**Degree of spin polarisation near the Fermi level and density of states near the Fermi level calculated for crystals of two elements**

The values in the table were obtained from WC calculations in FLEUR and cover the degree of spin polarisation near the Fermi level and density of states near the Fermi level of 14 crystals of two elements. The calculations started from crystal structures that had been relaxed with PBE.

```
crystal   structure  degree of spin polarisation (%)  DOS within 0.2 eV of the Fermi level (states/eV per atom)
MnNi2        I4/mmm                              6.0                                                      1.111
VC          WC type                              9.4                                                      0.866
FeS       NiAs type                             14.4                                                      1.054
MnS       NiAs type                             15.6                                                      0.701
HfV       CsCl type                             26.7                                                      1.471
MnFe7          P2/m                             45.0                                                      0.977
CoRu      CsCl type                             48.7                                                      1.738
Co5Cu3         Pmm2                             62.8                                                      0.955
FeCo3    Cu3Au type                             63.5                                                      1.065
FeCo5         P-3m1                             66.3                                                      1.109
FeNi3         P-6m2                             67.1                                                      1.210
MnCo      CsCl type                             82.0                                                      0.890
Cr2Te3          R-3                             82.2                                                      0.301
FeBr2        rutile                            100.0                                                      1.408
```

Of the crystals in the table, FeBr2 had the highest degree of spin polarisation near the Fermi level, at 100.0 %, and MnNi2 the lowest degree of spin polarisation near the Fermi level, at 6.0 %. Comparing the degree of spin polarisation near the Fermi level with the density of states near the Fermi level gave no clear pattern for the crystals in the table. With a degree of spin polarisation near the Fermi level of 82.0 % for MnCo and 82.2 % for Cr2Te3, the two crystals were close in degree of spin polarisation near the Fermi level, yet their density of states near the Fermi level came out clearly apart, at 0.890 states/eV per atom and 0.301 states/eV per atom.